For 14 point defects in crystals that contain oxygen, the table gives the maximum gap near the Fermi level and maximum atomic spin moment as obtained from vdW-DF-C09 calculations carried out with SIESTA. The geometries entering these calculations come from an earlier relaxation with PBEsol.

\begin{tabular}{lrrrr}
\hline
crystal & crystal structure & defect & max. gap near the Fermi level (eV) & max. spin moment of an atom (μB) \\
\hline
MgZnCd2O4 & Pm & Cd vacancy (site 2 of 2), cell of 31 atoms & 0.79 & 0.3 \\
MgZn3O4 & Pm & 12.5\% N & 1.10 & 0.5 \\
ZrTi3O8 & Cm & Ti vacancy (site 2 of 3), cell of 35 atoms & 1.49 & 0.7 \\
Al2GaInO6 & R3 & Pb-doped, cell of 40 atoms & 1.55 & 0.2 \\
ScAlCu2O4 & P2/m & Cu-on-Al antisite, cell of 32 atoms & 1.79 & 0.6 \\
AlGaO3 & R32 & Pb-doped, cell of 40 atoms & 1.89 & 0.2 \\
Na2WO4 & spinel & W vacancy, cell of 55 atoms & 2.19 & 1.5 \\
YAgO2 & P6\_3/mmc & N-doped, cell of 32 atoms & 2.24 & 0.5 \\
SrLaAlO4 & I4mm & N-doped, cell of 35 atoms & 2.27 & 0.8 \\
CaH12I2O6 & P321 & S-doped, cell of 42 atoms & 2.36 & 0.7 \\
LaTaO4 & C2/c & La vacancy, cell of 23 atoms & 3.04 & 0.6 \\
Mg4SiGeO8 & I-4 & Mg vacancy, cell of 27 atoms & 3.70 & 0.3 \\
Na2SeO3 & P321 & Na vacancy (site 2 of 3), cell of 35 atoms & 4.08 & 0.1 \\
SiO2 & P4\_12\_12 & 12.5\% B & 5.57 & 0.2 \\
\hline
\end{tabular}

The largest maximum gap near the Fermi level in the table belongs to SiO2 with 12.5% B (5.57 eV), the smallest to the Cd vacancy in MgZnCd2O4 (0.79 eV). Knowing the maximum atomic spin moment of a crystal in this table tells us little about its maximum gap near the Fermi level.